Table of point defects in crystals that contain arsenic with their maximum shift of a host atom and outward shift of the neighbours

The table lists the maximum shift of a host atom and outward shift of the neighbours of 9 point defects in crystals that contain arsenic, calculated with GFN1-xTB in tblite 0.8.0.

| crystal | crystal structure | defect | max. shift of a host atom (Å) | mean outward shift of neighbours (Å) |
|---|---|---|---|---|
| Al5GaAs6 | Pmm2 | As-on-Al antisite (site 3 of 3), cell of 24 atoms | 0.614 | 0.2 |
| GaAs | zinc blende | As-on-Ga antisite, cell of 32 atoms | 0.170 | 0.2 |
| Ga2In2AsP3 | R3m | In-on-Ga antisite (next to 1 As and 3 P), cell of 32 atoms | 0.195 | 0.1 |
| Al3GaAs2P2 | Pmm2 | P-on-Al antisite (site 2 of 3), cell of 32 atoms | 0.270 | 0.1 |
| AlGa2As2P | I-4m2 | Al-on-P antisite, +2% biaxial strain in the (001) plane, cell of 30 atoms | 0.191 | 0.0 |
| Ga3AlAs4 | P3m1 | Al-on-Ga antisite (site 2 of 3), cell of 32 atoms | 0.070 | -0.1 |
| Al2GaAs3 | Imm2 | Al vacancy, cell of 29 atoms | 0.172 | -0.2 |
| B12BiSb2As3P6 | Pm | B vacancy (site 4 of 9), cell of 23 atoms | 0.283 | -0.2 |
| Al3Ga2As5 | R3m | Ga vacancy (site 1 of 2), cell of 29 atoms | 0.237 | -0.2 |

The smallest maximum shift of a host atom belongs to the Al-on-Ga antisite in Ga3AlAs4 (0.070 Å), the largest maximum shift of a host atom to the As-on-Al antisite in Al5GaAs6 (0.614 Å). We find no clear pattern between the maximum shift of a host atom and the outward shift of the neighbours in these crystals. Although the maximum shift of a host atom of the As-on-Ga antisite in GaAs (0.170 Å) almost equals that of the Al vacancy in Al2GaAs3 (0.172 Å), their outward shifts of the neighbours differ clearly: 0.2 Å against -0.2 Å.